**Crystals of space group P-4m2 that contain oxygen: minimum optical phonon frequency and formation energy**

Listed are 6 crystals of space group P-4m2 that contain oxygen together with their minimum optical phonon frequency and formation energy. The values were calculated in CP2K 2026.2 with LDA.

| crystal | min. optical phonon at Γ (cm⁻¹) | formation energy (eV/atom) |
|---|---|---|
| Zn3CdO4 | 65.21 | -1.4855 |
| ZnCdO2 | 93.52 | -1.3368 |
| Si2SnCO8 | -185.90 | -1.9075 |
| Pb2SO | -106.25 | -0.5588 |
| TiSi2SnO8 | -118.84 | -2.5920 |
| CaZnO2 | 181.51 | -2.3101 |

For this set of crystals, knowing the minimum optical phonon frequency gives little indication of the formation energy. At the upper end of the formation energy values stands Pb2SO, with -0.5588 eV/atom. At the lower end stands TiSi2SnO8, with -2.5920 eV/atom. Negative entries in this table of phonon frequencies represent imaginary frequencies. Where such a value appears, the structure is not stable in the form considered.